Formation energy, band gap and mean nearest-neighbour distance were calculated for 15 crystals of three elements with LDA in CP2K 2026.2 and are collected below.

```
crystal          formation energy (eV/atom)  band gap (eV)  mean nearest-neighbour distance (Å)
Si2SnC3 (Imm2)                        0.628          0.000                               1.8058
Si2GeC2 (R3m)                         0.596          0.000                               1.9337
Cr3GaP (Pm-3m)                        0.485          0.000                               2.2688
Si8Ge5C (R3m)                         0.201          0.000                               2.2674
SiGe2C3 (P3m1)                        0.177          1.536                               1.9049
Si5GeSn2 (Cmm2)                       0.102          0.236                               2.4160
Si4GeC3 (P3m1)                        0.077          0.000                               1.9298
BiSb3Te6 (R3m)                       -0.140          0.000                               3.0394
Cd6Te5Se (P3m1)                      -0.388          0.336                               2.7468
GaInSe2 (P-6m2)                      -0.513          0.405                               2.5237
TiSnN2 (R-3m)                        -0.772          0.000                               2.1922
GaAlN2 (Cmmm)                        -1.236          3.020                               1.8776
ZnSn3O4 (P4mm)                       -1.315          0.867                               2.1212
ZrTi3O8 (P-4m2)                      -3.466          2.000                               1.9446
LaAlO3 (I4/mcm)                      -3.661          3.326                               2.0097
```

Mean band gap: 2.064 eV for the 3 crystals that contain oxygen, 0.461 eV for the others. Where the band gap is larger, the formation energy is mostly lower. Counterexample: band gap of SiGe2C3 is larger than that of TiSnN2 (1.536 eV, 0.000 eV), yet the formation energy of SiGe2C3 is higher (0.177 eV/atom, -0.772 eV/atom). Measured band gaps are usually larger than those from LDA.